# Computed mean nearest-neighbour distance and surface energy for a set of films with (0001) faces

The table contains 17 films with (0001) faces. For each crystal it shows the mean nearest-neighbour distance and surface energy, calculated with PET-MAD-S 1.6 in UPET.

```
crystal       crystal structure    film  mean nearest-neighbour distance (Å)  surface energy (J/m²)
CO2(0001)                P3_221   6.1 Å                                 1.31                  -0.88
IrRu(0001)                P-3m1   8.6 Å                                 2.62                   2.28
CuS(0001)              P6_3/mmc   5.4 Å                                 2.19                   0.72
Li(0001)                   R-3m  22.3 Å                                 3.06                   0.52
Te(0001)                 P3_221  21.9 Å                                 2.78                   0.50
Ga2O3(0001)                R-3c   9.1 Å                                 1.87                   1.21
In2S3(0001)                R-3c   6.0 Å                                 2.45                   0.34
YAl3(0001)             P6_3/mmc   6.8 Å                                 2.83                   1.24
Na3Bi(0001)            P6_3/mmc  11.2 Å                                 3.25                   0.36
Zr(0001)                    hcp   7.8 Å                                 3.09                   1.79
Ti4Al3(0001)             P6_3/m   4.5 Å                                 2.74                   1.80
Au(0001)                    hcp  17.0 Å                                 2.90                   0.73
HfC(0001)              P6_3/mmc   9.3 Å                                 2.22                   1.79
Pd(0001)               P6_3/mmc  15.8 Å                                 2.76                   1.53
GaP(0001)                  R-3m  19.3 Å                                 2.32                   1.55
Rh(0001)                    hcp  11.0 Å                                 2.66                   2.34
Ag(0001)                    hcp  11.8 Å                                 2.90                   0.90
```

In this table, the mean nearest-neighbour distance and the surface energy show no clear relation.